# Table of elastic constant C12 and shear modulus, crystals that contain lutetium

Calculation setup: SevenNet-0, code SevenNet. The table gives elastic constant C12 and shear modulus for 11 crystals that contain lutetium.

| crystal | structure | C12 (GPa) | shear modulus (GPa) |
|---|---|---|---|
| LuAl3O6 | R3 | 157 | 98 |
| LuAl2BiO6 | P4/mmm | 155 | 108 |
| LaLu2BiO6 | P-3m1 | 125 | 53 |
| LuMnCoSi2 | I-4m2 | 114 | 53 |
| Lu2Hf2O7 | Fd-3m | 104 | 94 |
| LuNiSb | half-Heusler | 70 | 35 |
| PrLuSn6 | P4/mmm | 57 | 6 |
| CeLuSn6 | P4/mmm | 53 | 8 |
| Lu3PbS4 | Pm-3m | 31 | 16 |
| LuAsS4 | I4_1/amd | 16 | 16 |
| Cs2LuTa2O8 | P4/mmm | 8 | 21 |

In most cases, the crystal with the higher elastic constant C12 also has the higher shear modulus. The tendency breaks for PrLuSn6 and Cs2LuTa2O8. Although the elastic constant C12 of PrLuSn6 (57 GPa) is higher than that of Cs2LuTa2O8 (8 GPa), the shear modulus of PrLuSn6 (6 GPa) is lower than that of Cs2LuTa2O8 (21 GPa). The highest elastic constant C12 in the table belongs to LuAl3O6 (157 GPa), the lowest to Cs2LuTa2O8 (8 GPa). 5 of the crystals contain oxygen. Their mean elastic constant C12 is 110 GPa, compared with 57 GPa for the rest.